Each row is one of 12 sheets that contain selenium, with its calculated band gap, ionisation energy and electron affinity. The method was HSE06, and the program was VASP 6.6.1. The structures were relaxed beforehand with PBE.

<table>
<tr><th>crystal</th><th>band gap (eV)</th><th>ionisation energy (eV)</th><th>electron affinity (eV)</th></tr>
<tr><td>Al2SeS</td><td>2.826</td><td>6.591</td><td>3.77</td></tr>
<tr><td>Mg2SnTeSe6</td><td>1.563</td><td>5.970</td><td>4.41</td></tr>
<tr><td>Ge6Sn2Se5S3</td><td>1.535</td><td>5.044</td><td>3.51</td></tr>
<tr><td>Sb2SeS2</td><td>2.565</td><td>6.028</td><td>3.46</td></tr>
<tr><td>GeSnSe4</td><td>0.891</td><td>6.344</td><td>5.45</td></tr>
<tr><td>Zn3GeTeSe2S</td><td>2.082</td><td>5.507</td><td>3.42</td></tr>
<tr><td>SiSeS</td><td>4.040</td><td>6.912</td><td>2.87</td></tr>
<tr><td>ZrHfSe4</td><td>1.216</td><td>6.124</td><td>4.91</td></tr>
<tr><td>TiSe2</td><td>1.478</td><td>6.779</td><td>5.30</td></tr>
<tr><td>AlGa5Te5Se</td><td>2.106</td><td>5.698</td><td>3.59</td></tr>
<tr><td>GeSn2Se6</td><td>1.128</td><td>6.435</td><td>5.31</td></tr>
<tr><td>P2SeS2</td><td>3.234</td><td>6.542</td><td>3.31</td></tr>
</table>

No clear link between ionisation energy and band gap appears here. The ionisation energy ranges from 5.044 eV for Ge6Sn2Se5S3 to 6.912 eV for SiSeS.